**Data set: formation energy and volume per atom of crystals of three elements**

We calculate the formation energy and volume per atom of 9 crystals of three elements with PET-MAD-S 1.6+D3(BJ), running UPET, and collect the results in this table. The mean atomic mass column needs only the formula of each crystal, not a calculation.

```
crystal   structure  formation energy (eV/atom)  mean atomic mass (u)  volume per atom (Å³)
CdBrCl           Cm                       -1.33                 75.92                26.894
Hg3SeS2        P3m1                       -0.25                124.14                26.846
AlGa2As3     Cmc2_1                       -0.48                 65.20                22.520
Ga2HgS4        Ama2                       -0.71                 66.90                22.495
GeSeS          P3m1                       -0.26                 61.22                21.197
InAlN2         P3m1                       -0.81                 42.45                12.758
InAlN2       Pna2_1                       -0.92                 42.45                12.593
ZrSi2N4      P2_1/m                       -1.35                 29.06                12.348
Hf3Si3N8         C2                       -1.46                 52.27                11.514
```

Crystals with a higher mean atomic mass mostly have a larger volume per atom as well. The tendency does not hold for Hf3Si3N8 and InAlN2 (P3m1). Although Hf3Si3N8 has a higher mean atomic mass (52.27 u, against 42.45 u for InAlN2 (P3m1)), its volume per atom of 11.514 Å³ is smaller than the 12.758 Å³ of InAlN2 (P3m1). The table's largest volume per atom belongs to CdBrCl (26.894 Å³), its smallest to Hf3Si3N8 (11.514 Å³). The 4 crystals that contain nitrogen have a mean volume per atom of 12.303 Å³. The others average 23.990 Å³.